Calculations with PET-OMAD-S, run in UPET, gave the Young's modulus, Grüneisen parameter, maximum zone-centre phonon frequency without LO shift and heat capacity at 300 K of 7 crystals that contain strontium, which are listed in the table.

```
crystal           Young's modulus (GPa)  Grüneisen parameter at 300 K  max. phonon at Γ, no LO shift (cm⁻¹)  isobaric heat capacity at 300 K (J/(K·mol of atoms))
SrHg (CsCl type)                     46                          1.75                                 90.20                                                 25.65
Sr2Bi (I4/mmm)                       48                          1.14                                138.55                                                 25.00
SrH2 (Pnma)                          61                          1.28                               1042.95                                                 14.31
SrF2 (fluorite)                      92                          1.76                                280.07                                                 23.39
SrAlSiH (P3m1)                       96                          1.33                               1178.80                                                 18.68
SrPd5 (P6/mmm)                      143                          1.98                                254.18                                                 24.45
SrB6 (Pm-3m)                        269                          1.00                               1184.06                                                 13.91
```

SrB6 gave the highest Young's modulus of all the crystals listed (269 GPa), and SrHg gave the lowest Young's modulus (46 GPa). A higher maximum zone-centre phonon frequency without LO shift tended to go with a higher Young's modulus in this set.

Comparing SrH2 with SrPd5 went against the tendency: the maximum zone-centre phonon frequency without LO shift of SrH2 was higher (1042.95 cm⁻¹ against 254.18 cm⁻¹), yet its Young's modulus was lower (61 GPa against 143 GPa). With a maximum zone-centre phonon frequency without LO shift of 1178.80 cm⁻¹ for SrAlSiH and 1184.06 cm⁻¹ for SrB6, the two crystals were close in maximum zone-centre phonon frequency without LO shift, yet their Young's modulus came out clearly apart, at 96 GPa and 269 GPa.